For 13 crystals that contain scandium I calculated density, effective electron mass, formation energy and minimum direct gap with PBEsol. The runs were done in VASP, and the results are in the table.

| crystal | density (g/cm³) | electron mass (mₑ) | formation energy (eV/atom) | minimum direct gap (eV) |
|---|---|---|---|---|
| ScGaIn4N6 (C2/m) | 7.68 | 0.10 | -0.2443 | 0.469 |
| Sc2Ga3Sb5 (Imm2) | 4.83 | 0.48 | -0.1526 | 0.679 |
| ScIn2N3 (P-3m1) | 7.24 | 0.16 | -0.5885 | 1.181 |
| Sc2AlIn2N5 (Imm2) | 6.15 | 0.37 | -0.9377 | 1.467 |
| Sc2AlIn3N6 (Amm2) | 6.54 | 0.19 | -0.7317 | 1.600 |
| ScAl2InO6 (I-42m) | 5.35 | 0.51 | -2.7126 | 1.696 |
| Sc4In3N7 (Cm) | 6.25 | 0.71 | -1.0866 | 1.712 |
| YScGa2N4 (Pm) | 5.08 | 0.28 | -1.0764 | 1.931 |
| KScSn2O6 (P4/mmm) | 5.42 | 0.23 | -1.9361 | 2.250 |
| LaMgScO4 (I4mm) | 5.33 | 0.63 | -3.0711 | 2.876 |
| ScAl3O6 (Pm) | 2.52 | 0.51 | -3.0255 | 3.277 |
| ScTaO4 (Cmc2_1) | 6.34 | 2.03 | -3.1574 | 3.390 |
| Mg2Sc2AlGaO8 (Pm) | 3.92 | 0.44 | -2.9959 | 3.676 |

There is an inverse tendency between formation energy and minimum direct gap. Where the formation energy is higher, the minimum direct gap is mostly smaller. YScGa2N4 goes against this: its formation energy is higher than that of ScAl2InO6 (-1.0764 eV/atom against -2.7126 eV/atom), yet its minimum direct gap is larger (1.931 eV against 1.696 eV). For the 6 entries that contain oxygen, the average formation energy comes to -2.8164 eV/atom, and for the remainder to -0.6883 eV/atom.